# Volume per atom and density of crystals of four elements from calculation

Calculations with PET-OMat-S in UPET supplied the volume per atom and density shown here for 8 crystals of four elements. Only the formula is needed for the mean atomic mass, so it is not a result of the calculations.

| crystal | mean atomic mass (u) | volume per atom (Å³) | density (g/cm³) |
|---|---|---|---|
| ZrPd6Si3Ge3 (P-6m2) | 79 | 16.226 | 8.1 |
| HfTi2Nb3C6 (C2/m) | 52 | 11.222 | 7.7 |
| CdHgTeSe (I-4m2) | 130 | 33.448 | 6.4 |
| ZrTi2VN4 (P2/m) | 37 | 10.111 | 6.0 |
| Zr4Al2CN (P312) | 56 | 16.997 | 5.4 |
| Ti4TaNb2Al9 (Pmmm) | 50 | 16.387 | 5.1 |
| TiSi2SnC2 (P3m1) | 41 | 14.433 | 4.7 |
| SrLi2SiO4 (P3_121) | 24 | 11.639 | 3.5 |

In general, a higher mean atomic mass goes with a larger volume per atom in this table. Consider HfTi2Nb3C6 and TiSi2SnC2. Although the mean atomic mass of HfTi2Nb3C6 is higher (52 u against 41 u), its volume per atom is smaller: 11.222 Å³ against 14.433 Å³. Mean volume per atom: 13.038 Å³ for the 4 crystals that contain titanium, 19.578 Å³ for the others. Among all entries, CdHgTeSe shows the largest volume per atom (33.448 Å³) and ZrTi2VN4 the smallest (10.111 Å³).